# Crystals of space group R3m that contain oxygen: minimum direct gaps

We calculate the minimum direct gaps of 7 crystals of space group R3m that contain oxygen. We use HSE06 and run the calculations in the unnamed code. The table below shows the results. The crystal structures come from an earlier relaxation with PBE. Mean atomic mass is a property of the formula. It is not an output of the calculations.

| crystal | mean atomic mass (u) | minimum direct gap (eV) |
|---|---|---|
| KBrO3 | 33.4 | 5.6 |
| Sc2CO | 29.5 | 1.9 |
| ZnAlInO4 | 38.7 | 3.5 |
| Mg2ZnGeO4 | 31.3 | 3.2 |
| AlBiO3 | 56.8 | 4.2 |
| Al2CO | 20.5 | 0.3 |
| ZrHf2SnO8 | 57.9 | 4.5 |

Crystals with a higher mean atomic mass mostly have a larger minimum direct gap as well. KBrO3 has a mean atomic mass of 33.4 u and a minimum direct gap of 5.6 eV. AlBiO3 has a higher mean atomic mass, 56.8 u. Its minimum direct gap, 4.2 eV, is nonetheless smaller. This pair goes against the trend. Al2CO shows the smallest minimum direct gap, 0.3 eV. KBrO3 shows the largest, 5.6 eV.